**Calculated band gaps of crystals of space group C2**

The following table reports calculated band gaps for 6 crystals of space group C2, obtained with BLYP in VASP. The structures entering the calculations were taken from an earlier relaxation with PBEsol. Unlike the other columns, the mean atomic mass does not result from the calculations and is obtained from the formula alone.

| crystal | band gap (eV) | mean atomic mass (u) |
|---|---|---|
| SiC3O8 | 6.8 | 16 |
| GeC3O8 | 4.3 | 20 |
| SnC3O8 | 3.0 | 24 |
| TiC3O8 | 2.6 | 18 |
| Al5Ga2As7 | 1.5 | 57 |
| Si6Ge7Sn | 0.7 | 57 |

Among the crystals considered, SiC3O8 has the largest band gap (6.8 eV), whereas Si6Ge7Sn has the smallest band gap (0.7 eV). The band gap and the mean atomic mass are inversely correlated: where the band gap is larger, the mean atomic mass is usually lower. Comparing GeC3O8 and TiC3O8 shows a deviation from this behaviour, since GeC3O8 combines a larger band gap (4.3 eV against 2.6 eV) with a mean atomic mass that is higher (20 u against 18 u). Along the series SiC3O8 6.8 eV, GeC3O8 4.3 eV, SnC3O8 3.0 eV, in which a single element is replaced by the next member down its group, the band gap decreases at every step.

Band gaps calculated with BLYP are usually smaller than measured ones.